## Crystals of three elements and their maximum zone-centre phonon frequency without LO shift, Young's modulus and elastic constant C11

The following table gives the maximum zone-centre phonon frequency without LO shift, Young's modulus and elastic constant C11 for 9 crystals of three elements. Every entry is the result of an LDA calculation performed with the unnamed code.

```
crystal     structure  max. phonon at Γ, no LO shift (cm⁻¹)  Young's modulus (GPa)  C11 (GPa)
TaNbC2          P-6m2                                 707.9                  341.1      524.0
AlInO3            R3c                                 693.7                  273.4      400.8
Si3SnC4         P-43m                                 800.7                  367.7      345.5
InAlN2           P3m1                                 722.2                  197.6      273.9
SiSn3C4         P-43m                                 706.1                  261.7      256.5
GaNiAs   half-Heusler                                 205.0                  100.4      173.2
Al3BP4          P-43m                                 590.2                  150.5      160.7
Al3BAs4         P-43m                                 535.3                  127.7      135.0
ZrPCl            P3m1                                 362.2                   54.9      112.6
```

- On the whole, crystals with a higher Young's modulus also have a higher elastic constant C11, although the rule is not without exceptions.
- A counterexample: Si3SnC4 (Young's modulus 367.7 GPa, elastic constant C11 345.5 GPa) and TaNbC2 (Young's modulus 341.1 GPa, elastic constant C11 524.0 GPa). The Young's modulus of Si3SnC4 is higher, yet its elastic constant C11 is lower.
- Averaged over the 3 crystals that contain carbon, the Young's modulus is 323.5 GPa. For the remaining crystals the mean is 150.8 GPa.
- No crystal in the table exceeds Si3SnC4 in Young's modulus (367.7 GPa), and none falls below ZrPCl (54.9 GPa).